## Density, formation energy, volume per atom and refractive index across crystals that contain arsenic, calculated values

The density, formation energy, volume per atom and refractive index of 6 crystals that contain arsenic are tabulated below. I obtained them from calculations with PBEsol, carried out in VASP 6.6.1.

| crystal | density (g/cm³) | formation energy (eV/atom) | volume per atom (Å³) | long-wavelength refractive index |
|---|---|---|---|---|
| B3SbAsP (P3m1) | 5.02 | 0.082 | 14.3 | 3.2 |
| Si2As2O (Cmc2_1) | 3.73 | -0.693 | 19.7 | 3.0 |
| Al2AsP (P-4m2) | 3.07 | -0.498 | 21.7 | 3.0 |
| Al3AsP2 (Imm2) | 2.84 | -0.525 | 21.2 | 3.0 |
| Na6AsPS8 (P-4) | 2.46 | -0.839 | 21.1 | 2.1 |
| NaAsCO (R3m) | 1.76 | -0.334 | 29.8 | 1.6 |

I see a tendency for the density to run against the volume per atom: where the volume per atom is larger, the density is mostly lower. An example against the trend: Al2AsP has a larger volume per atom than Na6AsPS8, 21.7 Å³ compared with 21.1 Å³, and still a higher density, 3.07 g/cm³ compared with 2.46 g/cm³. The higher density of Al2AsP comes from its heavier atoms. Its mean atomic mass is 39.96 u, compared with 31.27 u for Na6AsPS8, and that outweighs its larger volume per atom. I find the largest volume per atom for NaAsCO, 29.8 Å³, and the smallest volume per atom for B3SbAsP, 14.3 Å³.